Below are 9 films with (10-10) faces that contain carbon. Their work function and surface energy come from PBEsol calculations run in the unnamed plane-wave code.

| crystal | crystal structure | film | work function (eV) | surface energy (J/m²) |
|---|---|---|---|---|
| Zr3C2N(10-10) | P6_322 | 14.6 Å | 3.317 | 2.955 |
| Y2CO(10-10) | R-3m | 6.0 Å | 3.446 | 2.195 |
| Ta2C(10-10) | CdI2 type | 13.4 Å | 3.712 | 3.972 |
| ZrHfC2(10-10) | R-3m | 4.7 Å | 3.895 | 4.210 |
| Ti2GaC(10-10) | P6_3/mmc | 7.9 Å | 3.935 | 2.754 |
| TaVC2(10-10) | R-3m | 3.5 Å | 4.017 | 3.062 |
| Cr2GaC(10-10) | P6_3/mmc | 9.8 Å | 4.025 | 2.858 |
| Nb2AlC(10-10) | P6_3/mmc | 5.4 Å | 4.338 | 2.875 |
| Ni3C(10-10) | R-3c | 5.2 Å | 4.950 | 2.474 |

Of the crystals in the table, ZrHfC2(10-10) has the highest surface energy, 4.210 J/m², and Y2CO(10-10) the lowest, 2.195 J/m². Sorted by surface energy, the crystals show no clear pattern in their work functions.